### Table of band gap, ionisation energy and electron affinity: films that contain arsenic

This table holds band gap, ionisation energy and electron affinity of 10 films that contain arsenic. Each value is a PBE+D3(BJ) result from GPAW 26.7.0. Before these calculations, all structures had been relaxed with PBE.

```
crystal            crystal structure                    film  band gap (eV)  ionisation energy (eV)  electron affinity (eV)
GaInAsN(11-20)                   R3m                   5.6 Å          0.167                     4.6                   4.427
GaBAs2(11-20)                    R3m                  14.9 Å          0.180                     4.4                   4.266
B2AsN(010)                      C2/m                   6.6 Å          0.304                     4.8                   4.520
BAs(110)                 zinc blende                  15.3 Å          0.374                     4.9                   4.574
Ga2AsP(11-20)                    R3m                   6.0 Å          0.435                     5.2                   4.784
AlGaAsN(11-20)                  P3m1                   7.2 Å          0.502                     5.0                   4.529
AlGaInAs3(11-20)                P3m1                   8.3 Å          1.170                     5.1                   3.921
Al5B5As2N8(11-20)                  –  7 Å, As at the surface          1.427                     5.2                   3.798
Cd2AsCl(11-20)                  P3m1                   4.5 Å          1.811                     5.4                   3.587
Ga2AsN(11-20)                   P3m1                   3.6 Å          2.075                     5.2                   3.082
```

Crystals with a higher ionisation energy mostly have a larger band gap as well. Ga2AsP(11-20) and AlGaInAs3(11-20) go against this. Ga2AsP(11-20) has the higher ionisation energy (5.2 eV against 5.1 eV), yet its band gap is smaller: 0.435 eV against 1.170 eV. Cd2AsCl(11-20) has the highest ionisation energy in the table, 5.4 eV. GaBAs2(11-20) has the lowest, 4.4 eV.